### Transverse speed of sound, bulk modulus and maximum zone-centre phonon frequency without LO shift of crystals that contain magnesium

For 8 crystals that contain magnesium, transverse speed of sound, bulk modulus and maximum zone-centre phonon frequency without LO shift were computed using MACE-MPA-0+D3(BJ) in MACE 0.3.16, and the results are collected below.

| crystal | transverse speed of sound (km/s) | bulk modulus (GPa) | max. phonon at Γ, no LO shift (cm⁻¹) |
|---|---|---|---|
| MgZn3CdSe5 (R3m) | 1.97 | 56 | 316.57 |
| Mg4HfTiS8 (P222_1) | 2.23 | 70 | 391.45 |
| MgZnCdO3 (Cmc2_1) | 2.35 | 112 | 574.75 |
| MgZn6O7 (C2/m) | 3.46 | 188 | 519.21 |
| Mg2ScGa3O8 (Cm) | 3.58 | 162 | 681.05 |
| MgZnFeH6 (F-43m) | 3.77 | 131 | 1930.44 |
| MgSiO3 (C2/m) | 4.29 | 182 | 973.29 |
| Mg2TiGeO6 (R3) | 4.50 | 166 | 700.64 |

- Of all entries, MgZn6O7 has the highest bulk modulus (188 GPa) and MgZn3CdSe5 the lowest (56 GPa).
- Sorting by transverse speed of sound puts the crystals roughly, but not strictly, in order of rising bulk modulus.
- Compare MgZnFeH6 with MgZn6O7. The transverse speed of sound of MgZnFeH6 is 3.77 km/s, that of MgZn6O7 3.46 km/s, and yet the bulk modulus of MgZnFeH6 (131 GPa) is lower than that of MgZn6O7 (188 GPa).
- Splitting the table, the 5 crystals that contain oxygen give a mean bulk modulus of 162 GPa, and the remaining ones 86 GPa.